# Change in volume per atom and distance to the site's neighbours of point defects in crystals that contain selenium

The change in volume per atom and distance to the site's neighbours listed here for 15 point defects in crystals that contain selenium are calculated values (PET-MAD-S 1.6, UPET 0.3.1).

| crystal | crystal structure | defect | change in volume (%) | mean distance to neighbours (Å) |
|---|---|---|---|---|
| In3AgP2Se2 | P-4m2 | Te-doped, cell of 32 atoms | 2.4 | 2.85 |
| Zn5Te3Se2 | I-4m2 | As-doped, cell of 30 atoms | -1.5 | 2.39 |
| MgSe | rock salt | Sb-doped, cell of 32 atoms | 2.0 | 2.80 |
| Zn2TeSe | R3m | I-doped, cell of 28 atoms | 2.7 | 2.86 |
| Cd2SeS | P-4m2 | I-doped, cell of 32 atoms | 2.5 | 3.02 |
| Ir2Se3 | Pbcn | 6.25% Co | -0.7 | 2.45 |
| GaAgSe2 | I-42d | Ge-doped, cell of 32 atoms | 0.5 | 2.42 |
| ScInSe2 | R3m | Br-doped, cell of 28 atoms | 2.9 | 2.81 |
| Sr5Si2Se | P4/mmm | 20% La | -4.3 | 3.32 |
| Pb4TeSeS2 | Cm | 25% As | 1.0 | 3.01 |
| Nb4GaSe8 | F-43m | 3.12% Te | 0.5 | 2.72 |
| ThBiSe | P4/nmm | Lu-doped, cell of 24 atoms | -0.5 | 3.22 |
| Mg4CdTe4Se | R-3m | 25% Sb | 4.5 | 3.10 |
| Pb2SeS | P4/nmm | 25% As | 0.1 | 3.02 |
| Cs2SeBr6 | Fm-3m | Ba-doped, cell of 36 atoms | -2.5 | 3.66 |

Of all entries, Ba-doped Cs2SeBr6 reaches the largest distance to the site's neighbours, 3.66 Å, while As-doped Zn5Te3Se2 has the smallest distance to the site's neighbours, 2.39 Å. No pattern connecting change in volume per atom and distance to the site's neighbours emerges from this table.